For 13 crystals that contain titanium, the density and formation energy were calculated with PET-MAD-S 1.6, using UPET, and are collected in the table that follows.

```
crystal,structure,density (g/cm³),formation energy (eV/atom)
TiTaIr4,F-43m,17.347,-0.3577
Ti3Ta5C4,P3m1,11.331,-0.6812
TiTaC2,P6_3mc,8.319,-0.4298
TiMoN,I-4m2,7.300,-0.9612
Ti2Mo,P-3m1,6.473,-0.0840
Ti3Sb,Pm-3n,6.267,-0.4551
TiGe,R-3m,6.104,-0.3337
ZrTi2N3,P-3m1,6.089,-1.9418
TiN,rock salt,5.386,-1.9928
TiNbAlC,P-3m1,5.245,-0.7362
Ti4Si3Ge,Pmmm,4.868,-0.5203
TiNbAl5Mo,P4/mmm,4.819,-0.2887
KTi2PC,P4mm,2.679,-0.5717
```

The highest formation energy in the table belongs to Ti2Mo (−0.0840 eV/atom), the lowest to TiN (−1.9928 eV/atom). In this table, the density and the formation energy show no clear relation to each other.